## Screening crystals that contain antimony by volume per atom, density and formation energy

The volume per atom, density and formation energy shown below for 8 crystals that contain antimony were calculated with PBE, with every run done in VASP 6.6.1.

```
crystal       structure  volume per atom (Å³)  density (g/cm³)  formation energy (eV/atom)
InCu9SnSb          P4mm                 14.70            8.731                      0.0554
Au8SbAs3           Amm2                 20.13           13.212                      0.1318
InAu2Sn2Sb        P-4m2                 26.08            9.211                     -0.1073
Al4Ga4Sb5As3       P3m1                 27.64            4.583                     -0.2193
AuSbTe2            R-3m                 27.80            8.571                     -0.0597
AlInSbAs         P222_1                 29.64            4.740                     -0.2147
In5Sb4As           Imm2                 35.05            5.382                     -0.1363
K2CdPbSbP            Pc                 36.10            4.221                     -0.2661
```

Where the formation energy is higher, the density is usually higher too. InCu9SnSb goes against the trend when set beside InAu2Sn2Sb. Its formation energy is higher, 0.0554 eV/atom against -0.1073 eV/atom, while its density is lower, 8.731 g/cm³ against 9.211 g/cm³. The highest density in the table, 13.212 g/cm³, is found for Au8SbAs3. At the other end, K2CdPbSbP has the lowest density, 4.221 g/cm³. For the other crystals the mean density is 5.531 g/cm³, whereas the 3 crystals that contain gold average 10.331 g/cm³.

It is worth remembering that PBE usually gives slightly larger volumes than measured, and therefore slightly low densities.